Using Quantum ESPRESSO at the PBEsol level, I obtained the mean nearest-neighbour distance and minimum direct gap for 11 crystals that contain indium, as tabulated below.

```
crystal,mean nearest-neighbour distance (Å),minimum direct gap (eV)
LiInC (half-Heusler),2.319,0.156
AlInAs2 (P3m1),2.503,0.504
Ga3InO6 (R3),1.953,2.265
ScInAg2O4 (P-3m1),2.078,1.565
Y2Ga3InN6 (P31m),2.009,1.258
ScGaIn4N6 (Cm),2.051,0.927
AlGa4In3P8 (Pm),2.388,0.814
Y3In2N5 (R-3m),2.380,0.977
Cs2InAgCl6 (Fm-3m),2.770,0.792
Al3InAs3P (Pm),2.442,1.164
YSc5InN7 (Cm),2.225,1.002
```

In terms of mean nearest-neighbour distance, Cs2InAgCl6 (2.770 Å) and Ga3InO6 (1.953 Å) mark the two ends of the set. A larger mean nearest-neighbour distance mostly goes along with a smaller minimum direct gap in this set. Compare Al3InAs3P and LiInC. The mean nearest-neighbour distance of Al3InAs3P is larger (2.442 Å against 2.319 Å), but its minimum direct gap is larger (1.164 eV against 0.156 eV), contrary to the tendency. I find another exception in YSc5InN7 and ScGaIn4N6. With 2.225 Å against 2.051 Å, YSc5InN7 has the larger mean nearest-neighbour distance, but its minimum direct gap is larger than that of ScGaIn4N6, at 1.002 eV compared with 0.927 eV.